For 14 crystals that contain lithium, the band gap, volume per atom, effective hole mass and bulk modulus were calculated with PBEsol, using VASP 6.6.1, and are listed below.

| crystal | band gap (eV) | volume per atom (Å³) | hole mass (mₑ) | bulk modulus (GPa) |
|---|---|---|---|---|
| Li2ZnGeO4 (C2/m) | 2.602 | 8.934 | 1.408 | 120 |
| Li7NbO6 (R3) | 3.808 | 9.152 | 1.186 | 99 |
| NaLiSi4N6 (Cm) | 4.501 | 10.242 | 2.362 | 174 |
| Na3LiAl4O8 (C2) | 3.806 | 12.149 | 2.486 | 81 |
| LiCu4BiO4 (C2) | 0.826 | 13.206 | 1.493 | 64 |
| Li3As (Fm-3m) | 1.175 | 14.034 | 0.340 | 41 |
| Cs2LiAlH6 (Fm-3m) | 2.096 | 14.334 | 0.709 | 28 |
| Li4HCl3 (Pm-3m) | 4.700 | 14.919 | 1.471 | 35 |
| LiIrS2 (P-3m1) | 1.063 | 15.564 | 0.723 | 80 |
| LiMgAs (Pnma) | 1.259 | 19.558 | 0.301 | 47 |
| LiTaSe3 (R3c) | 0.546 | 21.374 | 0.324 | 52 |
| CaLiSb (P4/nmm) | 0.704 | 24.352 | 0.268 | 39 |
| BaLi2GeSe4 (I-42m) | 1.194 | 24.930 | 0.666 | 36 |
| RbLiI2 (P4/mmm) | 3.167 | 39.724 | 0.837 | 14 |

Of all entries, NaLiSi4N6 has the highest bulk modulus (174 GPa) and RbLiI2 the lowest bulk modulus (14 GPa). Crystals with a higher bulk modulus tend to have a smaller volume per atom. The tendency does not hold for LiTaSe3 compared with Cs2LiAlH6. Although the bulk modulus of LiTaSe3 is higher, at 52 GPa against 28 GPa, its volume per atom of 21.374 Å³ is larger than the 14.334 Å³ of Cs2LiAlH6.